# Computed density of states near the Fermi level, defect formation energy and maximum shift of a host atom of point defects in crystals that contain iridium

Each row is one of 11 point defects in crystals that contain iridium. The columns hold the density of states near the Fermi level, defect formation energy and maximum shift of a host atom. We calculated them in VASP 6.6.1 with r2SCAN.

| crystal | crystal structure | defect | DOS within 0.4 eV of the Fermi level (states/eV per atom) | defect formation energy (eV) | max. shift of a host atom (Å) |
|---|---|---|---|---|---|
| V3Ir | Pm-3n | V-on-Ir antisite, cell of 32 atoms | 0.723 | −0.316 | 0.023 |
| Ir5Ru3 | Amm2 | Ru-on-Ir antisite (site 3 of 3), cell of 32 atoms | 0.977 | −0.146 | 0.013 |
| VIr3 | I4/mmm | Ir-on-V antisite, cell of 32 atoms | 0.778 | 0.009 | 0.033 |
| Ir2RuSi6 | P-3m1 | Si vacancy (next to 1 Ir, 3 Ru and 6 Si), cell of 35 atoms | 0.399 | 0.910 | 0.233 |
| Nb3Ir | Pm-3n | Ir-on-Nb antisite, cell of 32 atoms | 0.710 | 2.022 | 0.049 |
| AlIr3 | Cu3Au type | Al vacancy, cell of 31 atoms | 0.889 | 2.227 | 0.035 |
| Hf2PtIrSi2 | Pmc2_1 | Si-on-Ir antisite, cell of 24 atoms | 0.360 | 2.270 | 0.177 |
| YIr2 | cubic Laves | Ir vacancy, cell of 23 atoms | 0.683 | 2.419 | 0.053 |
| TaIr3 | Cu3Au type | Ir vacancy, cell of 31 atoms | 0.443 | 3.448 | 0.069 |
| LaIrSi3 | I4mm | Ir-on-La antisite, cell of 25 atoms | 0.292 | 4.430 | 0.155 |
| Ir | hcp | Ir interstitial, cell of 37 atoms | 1.096 | 9.667 | 1.111 |

Compare the maximum shift of a host atom with the defect formation energy. On the whole, a larger maximum shift of a host atom comes with a higher defect formation energy. The Si vacancy in Ir2RuSi6 and the Ir vacancy in YIr2 break the pattern. The Si vacancy in Ir2RuSi6 has the larger maximum shift of a host atom, at 0.233 Å against 0.053 Å. Its defect formation energy, 0.910 eV, is lower than the 2.419 eV of the Ir vacancy in YIr2. The defect formation energy spans a range from −0.316 eV for the V-on-Ir antisite in V3Ir to 9.667 eV for the Ir interstitial in Ir.

Each defect is neutral. Its energy is counted for atoms exchanged with the pure elements.